Computed mean nearest-neighbour distance and density for a set of crystals that contain bismuth

For 18 crystals that contain bismuth, the mean nearest-neighbour distance and density were computed with PET-OMAD-S. The program used was UPET 0.3.1. The table summarises the results. We should point out that the mean atomic mass is simply obtained from the formula and was not calculated.

```
crystal              mean nearest-neighbour distance (Å)  density (g/cm³)  mean atomic mass (u)
PbBi (rock salt)                                    3.20            10.55                208.09
PbBi (R-3m)                                         3.20            10.55                208.09
La4Bi3 (I-43d)                                      3.29             8.45                168.94
Au3BiTe4 (C2/m)                                     2.80            10.41                163.79
WBiAs (Pmn2_1)                                      2.62            11.98                155.91
Ba3SrBi2 (Immm)                                     3.57             6.01                152.93
BiSeI (Pnma)                                        2.90             7.18                138.28
BiSbTe2Se (Imm2)                                    3.01             7.42                132.98
In2Ag2Bi (Cm)                                       2.95             9.66                130.87
Cd2BiCl (R3m)                                       2.79             5.73                117.31
CuBiS2 (Pnma)                                       2.35             6.60                 84.16
Ba2Mg4BiAs3 (Cm)                                    2.84             4.75                 80.56
Na3BiSe4 (I-43m)                                    2.79             4.86                 74.23
NaBiS2 (Fdd2)                                       2.72             5.30                 74.02
RuBiO3 (R3c)                                        2.09            10.12                 71.61
Al8Bi2SbAs5 (I-42m)                                 2.52             4.57                 70.64
RbK2BiCl6 (Fm-3m)                                   2.99             2.61                 58.53
BaNaTiBiO6 (F-43m)                                  2.15             6.44                 51.32
```

Among these crystals, the mean nearest-neighbour distance is largest for Ba3SrBi2 and smallest for RuBiO3, with values of 3.57 Å and 2.09 Å respectively. The table suggests a connection between mean nearest-neighbour distance and mean atomic mass. Crystals with a larger mean nearest-neighbour distance usually show a higher mean atomic mass as well. The trend does not hold for RbK2BiCl6 and WBiAs. Although the mean nearest-neighbour distance of RbK2BiCl6 is larger (2.99 Å compared with 2.62 Å), its mean atomic mass of 58.53 u is lower than the 155.91 u of WBiAs. The crystals Au3BiTe4 and Ba2Mg4BiAs3 agree closely in mean nearest-neighbour distance (2.80 Å against 2.84 Å) but differ markedly in mean atomic mass (163.79 u against 80.56 u).